This brief covers 17 films with (11-20) faces. Their ionisation energy, electron affinity and minimum direct gap, as listed in the table, were calculated with PBE+D3 in SIESTA 5.4.2. All calculations start from geometries previously relaxed with PBEsol.

```
crystal           crystal structure    film  ionisation energy (eV)  electron affinity (eV)  minimum direct gap (eV)
SrClF(11-20)               P6_3/mmc   6.2 Å                     5.8                   0.587                    5.175
LaAlO3(11-20)                  R-3c  10.7 Å                     6.2                   2.420                    3.745
AlBN2(11-20)                    R3m   8.5 Å                     5.0                   2.608                    2.617
ZnCdNCl(11-20)                  R3m   3.5 Å                     5.3                   3.572                    2.227
NaLaO2(11-20)                  R-3m   5.5 Å                     3.0                   0.997                    2.049
AlInO3(11-20)                   R3c   5.2 Å                     6.4                   4.711                    1.698
Hg2TeSe(11-20)                  R3m   4.5 Å                     5.1                   3.421                    1.679
MgZn2CdO4(11-20)               P3m1   6.6 Å                     5.6                   4.024                    1.618
ZnHgTeSe(11-20)                P3m1   8.6 Å                     5.4                   4.026                    1.419
Al3AsP2(11-20)                 P3m1   7.8 Å                     5.4                   4.181                    1.415
GaIn3P4(11-20)                  R3m  10.2 Å                     5.1                   3.980                    1.379
MgGeN2(11-20)                  P3m1   6.4 Å                     4.9                   3.805                    1.069
ZnHgO2(11-20)                  P3m1   8.3 Å                     5.9                   4.834                    1.062
AlInCdO4(11-20)                 R3m   5.0 Å                     5.5                   4.557                    1.060
GaIn2As3(11-20)                P3m1   6.3 Å                     4.9                   4.468                    0.769
Ga5AsP4(11-20)                  R3m   5.8 Å                     5.2                   4.878                    0.535
ZnGeN2(11-20)                   R3m   9.5 Å                     5.2                   4.822                    0.390
```

A larger minimum direct gap is, for the most part, accompanied by a smaller electron affinity. The tendency does not hold for AlInO3(11-20) compared with MgGeN2(11-20). Although the minimum direct gap of AlInO3(11-20) is larger, 1.698 eV as opposed to 1.069 eV, its electron affinity of 4.711 eV is larger than the 3.805 eV of MgGeN2(11-20).